Volume per atom, formation energy and density of states near the Fermi level for a set of crystals of space group Pmmm that contain molybdenum

Using PBEsol in SIESTA 5.4.2, I worked out the volume per atom, formation energy and density of states near the Fermi level for 6 crystals of space group Pmmm that contain molybdenum, and these calculated values make up the table below. The mean atomic mass was not calculated but simply worked out from each formula.

| crystal | volume per atom (Å³) | mean atomic mass (u) | formation energy (eV/atom) | DOS within 0.2 eV of the Fermi level (states/eV per atom) |
|---|---|---|---|---|
| TaW2Mo | 16.031 | 161 | -0.11 | 0.40 |
| TiAl2Mo | 15.352 | 49 | -0.29 | 0.56 |
| Ti3MoSi4 | 14.203 | 44 | -0.53 | 0.60 |
| AgPtW3Mo3 | 15.433 | 143 | 0.20 | 0.67 |
| CoNiMo2 | 12.629 | 77 | -0.02 | 0.77 |
| Ru3Mo | 13.969 | 100 | 0.08 | 0.97 |

In most cases a higher density of states near the Fermi level goes with a smaller volume per atom. AgPtW3Mo3 goes against this. Its density of states near the Fermi level is higher than that of TiAl2Mo (0.67 states/eV per atom against 0.56 states/eV per atom), yet its volume per atom is larger (15.433 Å³ against 15.352 Å³).